Transverse speed of sound and longitudinal speed of sound of crystals of space group Pmmm that contain tungsten

For 8 crystals of space group Pmmm that contain tungsten, transverse speed of sound and longitudinal speed of sound were calculated with MACE-MPA-0 using MACE. The results are given below.

| crystal | transverse speed of sound (km/s) | longitudinal speed of sound (km/s) |
|---|---|---|
| TaRu2W | 2.235 | 4.8 |
| ReW6Mo | 2.251 | 4.9 |
| HfWSiGe | 2.256 | 4.7 |
| Ta3W5 | 2.515 | 5.1 |
| CoNiW2 | 2.624 | 5.3 |
| Hf3WO8 | 3.178 | 6.2 |
| CoIrRuW | 3.371 | 5.9 |
| Zr2Al12WMo | 4.081 | 7.0 |

Of all entries, Zr2Al12WMo has the highest longitudinal speed of sound, 7.0 km/s, and HfWSiGe the lowest, 4.7 km/s. In general, where the transverse speed of sound is higher, the longitudinal speed of sound is higher too. HfWSiGe and TaRu2W deviate from this tendency. HfWSiGe has the higher transverse speed of sound of the two (2.256 km/s against 2.235 km/s), yet its longitudinal speed of sound is lower than that of TaRu2W (4.7 km/s against 4.8 km/s).